**Crystals of two elements, calculated densities of states near the Fermi level**

For 8 crystals of two elements, we calculated the densities of states near the Fermi level with PBEsol, using CP2K. The results are collected in the table below. The mean atomic mass is listed for reference and follows from the formula, not from any calculation.

| crystal | structure | mean atomic mass (u) | DOS within 0.2 eV of the Fermi level (states/eV per atom) |
|---|---|---|---|
| Cr3B4 | Immm | 28.46 | 0.66 |
| MnAl | P4/mmm | 40.96 | 0.54 |
| Ni2B | I4/mcm | 42.73 | 0.61 |
| WB2 | R-3m | 68.49 | 0.30 |
| CoPd | R-3m | 82.68 | 1.09 |
| WMo4 | Fmmm | 113.53 | 0.58 |
| SrPb | Cmcm | 147.41 | 0.49 |
| LaHg2 | P6/mmm | 180.03 | 0.70 |

At the top of the range in density of states near the Fermi level sits CoPd with 1.09 states/eV per atom, and at the bottom WB2 with 0.30 states/eV per atom. No clear tendency links the density of states near the Fermi level to the mean atomic mass in this table.